For this numerical experiment the volume per atom, minimum direct gap and formation energy of 9 crystals of space group C2/m were calculated with r2SCAN, using GPAW 26.7.0, and the results are collected in the following table.

```
crystal     volume per atom (Å³)  minimum direct gap (eV)  formation energy (eV/atom)
RbSb2                       41.2                     0.94                       -0.42
HfPtSn2Se8                  26.0                     0.49                       -0.67
AgPSe2                      23.6                     0.29                       -0.05
SiGe2                       21.9                     1.33                        0.01
Li2YScS4                    19.2                     2.31                       -2.10
Ta2O5                       17.5                     3.80                       -2.93
YScN2                       13.0                     1.03                       -2.03
Hf2Al2O7                    12.2                     4.13                       -3.29
Hf2SiGeO8                   10.6                     2.24                       -2.90
```

The formation energy of SiGe2, 0.01 eV/atom, is the highest in the set, whereas that of Hf2Al2O7, -3.29 eV/atom, is the lowest. As a rule, though not without exceptions, the crystals with a higher formation energy are those with a smaller minimum direct gap. One pair that departs from this trend is SiGe2 and HfPtSn2Se8. Although the formation energy of SiGe2 is higher (0.01 eV/atom compared with -0.67 eV/atom), its minimum direct gap of 1.33 eV is larger than the 0.49 eV found for HfPtSn2Se8. A close match in formation energy between Ta2O5 and Hf2SiGeO8, -2.93 eV/atom compared with -2.90 eV/atom, does not carry over to the minimum direct gap, which is 3.80 eV for the former and 2.24 eV for the latter.